# On the density of states near the Fermi level and mean nearest-neighbour distance of crystals that contain titanium

Each of the 6 crystals that contain titanium in the table has been treated with revPBE in the unnamed plane-wave code, and the density of states near the Fermi level and mean nearest-neighbour distance given there are the results of these calculations.

| crystal | structure | DOS within 0.2 eV of the Fermi level (states/eV per atom) | mean nearest-neighbour distance (Å) |
|---|---|---|---|
| TiInO3 | cubic perovskite | 0.282 | 2.133 |
| TiW2 | Cmmm | 0.988 | 2.717 |
| TiN | rock salt | 0.436 | 2.133 |
| TiSi2 | fluorite | 1.040 | 2.590 |
| LaTiO3 | cubic perovskite | 0.442 | 2.154 |
| TiGaO3 | cubic perovskite | 0.361 | 2.109 |

Where the mean nearest-neighbour distance is larger, the density of states near the Fermi level is usually higher too. The tendency is not without exceptions. Thus TiInO3 has a larger mean nearest-neighbour distance than TiGaO3 (2.133 Å against 2.109 Å), yet its density of states near the Fermi level is lower: 0.282 states/eV per atom compared with 0.361 states/eV per atom. Of the crystals listed, 3 contain oxygen. Their mean density of states near the Fermi level is 0.362 states/eV per atom, against 0.821 states/eV per atom for the remainder.